## Computed effective electron mass and band gap: crystals that contain gallium

For 12 crystals that contain gallium, effective electron mass and band gap were calculated with GLLB-SC in GPAW 26.7.0 and are tabulated below. All crystal structures had been relaxed with r2SCAN before these calculations. The mean atomic mass is not a calculated result but follows from the formula.

| crystal | structure | electron mass (mₑ) | mean atomic mass (u) | band gap (eV) |
|---|---|---|---|---|
| GaB3N4 | P-43m | 0.50 | 19.77 | 5.884 |
| MgGa2O4 | Imma | 0.32 | 32.54 | 5.114 |
| Ga2O3 | R-3c | 0.27 | 37.49 | 4.911 |
| Sr2GaSbO6 | Fm-3m | 0.25 | 46.27 | 3.164 |
| Ga2HgS4 | Aem2 | 0.22 | 66.90 | 2.144 |
| Ga2HgS4 | Ama2 | 0.24 | 66.90 | 1.707 |
| Ga2In2AsP3 | Amm2 | 0.09 | 67.12 | 1.282 |
| Al2GaInSe6 | Cm | 0.31 | 71.23 | 2.492 |
| GaAgSeS | I2_12_12_1 | 0.14 | 72.16 | 1.765 |
| SrGa2Se4 | Cccm | 0.39 | 77.56 | 3.186 |
| Ga2TeSe2 | P1 | 0.18 | 85.00 | 2.095 |
| GaAgTe2 | I-42d | 0.06 | 108.20 | 0.805 |

Values of effective electron mass run from 0.06 mₑ (GaAgTe2) up to 0.50 mₑ (GaB3N4). Broadly, a crystal with a larger band gap also has a larger effective electron mass. This does not hold for Ga2TeSe2 and Ga2HgS4 (Ama2). Although Ga2TeSe2 has the larger band gap (2.095 eV against 1.707 eV), its effective electron mass of 0.18 mₑ is smaller than the 0.24 mₑ of Ga2HgS4 (Ama2).